Calculations with Stillinger-Weber in LAMMPS gave the change in volume per atom and distance to the site's neighbours shown here. The set covers 12 point defects in crystals that contain zinc.

```
crystal     crystal structure                      defect  change in volume (%)  mean distance to neighbours (Å)
ZnCdSe2                   R3m  Hg-doped, cell of 28 atoms                 1.616                            2.625
Zn2CdSe3                 P3m1  Te-doped, cell of 24 atoms                 2.239                            2.616
Zn3Hg2Se5                 R3m  Cd-doped, cell of 30 atoms                 1.321                            2.608
Zn5HgSeS5                P3m1  Te-doped, cell of 48 atoms                 1.740                            2.574
Zn2Cd2SeS3               P3m1  Hg-doped, cell of 32 atoms                 1.649                            2.535
ZnCd2S3                  P3m1  Hg-doped, cell of 24 atoms                 0.155                            2.514
ZnHgS2                     Cm  Se-doped, cell of 36 atoms                 0.745                            2.512
Zn3CdS4                 P-43m  Hg-doped, cell of 32 atoms                 1.290                            2.509
ZnS               zinc blende  Se-doped, cell of 32 atoms                 1.390                            2.434
Zn5CdTe6                   Cm   S-doped, cell of 24 atoms                -2.885                            2.424
Zn4TeSe3                P-43m   S-doped, cell of 32 atoms                -2.370                            2.383
ZnSe                 wurtzite   S-doped, cell of 36 atoms                -0.728                            2.377
```

- In most cases, where the distance to the site's neighbours is larger, the change in volume per atom is larger.
- The trend fails for Hg-doped ZnCd2S3 against Se-doped ZnS. Distance to the site's neighbours: 2.514 Å and 2.434 Å. Change in volume per atom: 0.155 % and 1.390 %. The change in volume per atom of Hg-doped ZnCd2S3 is smaller despite the larger distance to the site's neighbours.
- The distance to the site's neighbours is largest for Hg-doped ZnCdSe2 and smallest for S-doped ZnSe. The two values are 2.625 Å and 2.377 Å.